Calculated maximum atomic spin moment and degree of spin polarisation near the Fermi level of crystals that contain yttrium

Using SIESTA 5.4.2 with PBE, the maximum atomic spin moment and degree of spin polarisation near the Fermi level were calculated for 11 crystals that contain yttrium, and the table below gives the values. The mean atomic mass in the table is not a result of the calculations but follows from the formula.

```
crystal           max. spin moment of an atom (μB)  degree of spin polarisation (%)  mean atomic mass (u)
Y2MnCrO6 (P-6m2)                             3.627                            100.0                  38.1
YScTi2O6 (P3m1)                              0.947                             95.2                  32.6
YCo4Ni (P-6m2)                               1.508                             76.2                  63.9
YCoNi4 (Cmmm)                                1.495                             64.8                  63.8
Y3TiO6 (Cm)                                  0.491                             61.9                  41.1
YZrFe2Co2 (Imm2)                             2.126                             47.0                  68.3
YMnBi2 (I4/mmm)                              3.989                             44.0                 140.5
Y2AlCo2As (P4mm)                             0.320                             29.1                  66.3
YCoCu (Imma)                                 0.742                             26.8                  70.5
CsYMn2O6 (P-6m2)                             2.658                             18.4                  42.8
LaYCo4P4 (C2/m)                              0.750                              0.7                  58.7
```

Within this set, the maximum atomic spin moment and the degree of spin polarisation near the Fermi level do not follow each other in any clear way. Taken on their own, the 3 crystals that contain manganese give a mean maximum atomic spin moment of 3.425 μB, against 1.047 μB for the rest.